### Crystals of three elements compared by maximum zone-centre phonon frequency without LO shift and density

The values below are calculated with PET-OMAD-S+D3(BJ) in UPET and cover the maximum zone-centre phonon frequency without LO shift and density of 11 crystals of three elements. The calculations do not produce the mean atomic mass, which follows from the chemical formula.

```
crystal            max. phonon at Γ, no LO shift (cm⁻¹)  density (g/cm³)  mean atomic mass (u)
H3CF (P2_1/c)                                   3064.91            1.252                     7
CaSeO4 (I4_1/a)                                  847.53            4.233                    31
ScGaP2 (P3m1)                                    397.95            3.329                    44
TaVO5 (Pmn2_1)                                  1006.32            5.816                    45
Al3Se2S (Cm)                                     471.17            3.357                    45
Zn2BrCl3 (P-6m2)                                 310.56            3.705                    53
YHSe (P-6m2)                                    1148.83            6.075                    56
W2SeS3 (Pmm2)                                    429.41            8.764                    90
Cd3TeSe2 (Cmc2_1)                                200.49            5.937                   104
W2Te3Se (P3m1)                                   279.26           10.474                   138
CdSiBi2 (I-42d)                                  300.61            7.305                   140
```

In most cases, the crystal with the higher mean atomic mass has the lower maximum zone-centre phonon frequency without LO shift. The tendency does not hold for YHSe and ScGaP2. With a mean atomic mass of 56 u, YHSe exceeds ScGaP2 (44 u) in this respect, but its maximum zone-centre phonon frequency without LO shift of 1148.83 cm⁻¹ is higher than that of ScGaP2, which is 397.95 cm⁻¹. H3CF has the highest maximum zone-centre phonon frequency without LO shift in the table (3064.91 cm⁻¹), and Cd3TeSe2 has the lowest maximum zone-centre phonon frequency without LO shift (200.49 cm⁻¹).